For 12 crystals that contain lead, the Young's modulus, elastic constant C13 and mean nearest-neighbour distance given here were computed at the PBEsol level using Quantum ESPRESSO.

```
crystal    structure  Young's modulus (GPa)  C13 (GPa)  mean nearest-neighbour distance (Å)
BaPb2As2       P-3m1                   21.2       26.0                               2.9698
PbO         P4_2/mmc                   35.1       57.0                               2.3849
SnPb2S3        P-3m1                   84.6       46.8                               2.9105
Si3PbC4         P3m1                  316.2       60.8                               1.9120
BaHf2PbO6     P4/mmm                  248.8       90.1                               2.2333
LiGaPb2O6      P-31m                  161.3       72.2                               2.0564
TiPbS3          P4mm                   35.4       28.7                               2.3918
ZnPbP2         P-4m2                   83.9       50.0                               2.4267
NaPbO2        P4/mmm                  142.8       42.5                               2.2675
SnPbTe2         R-3m                   73.5       35.3                               3.1617
Pb3SeS2        P-3m1                   81.2       45.1                               2.9742
PbBrF         P4/nmm                   49.9       38.8                               2.7458
```

Of all entries, Si3PbC4 shows the highest Young's modulus (316.2 GPa). At the other end stands BaPb2As2, with 21.2 GPa. Crystals with a higher elastic constant C13 tend to have a higher Young's modulus as well, although the trend is not without exceptions. One departure concerns PbO and NaPbO2. The elastic constant C13 is 57.0 GPa for PbO and 42.5 GPa for NaPbO2, while the Young's modulus is 35.1 GPa and 142.8 GPa respectively, so the Young's modulus of PbO is lower despite the higher elastic constant C13.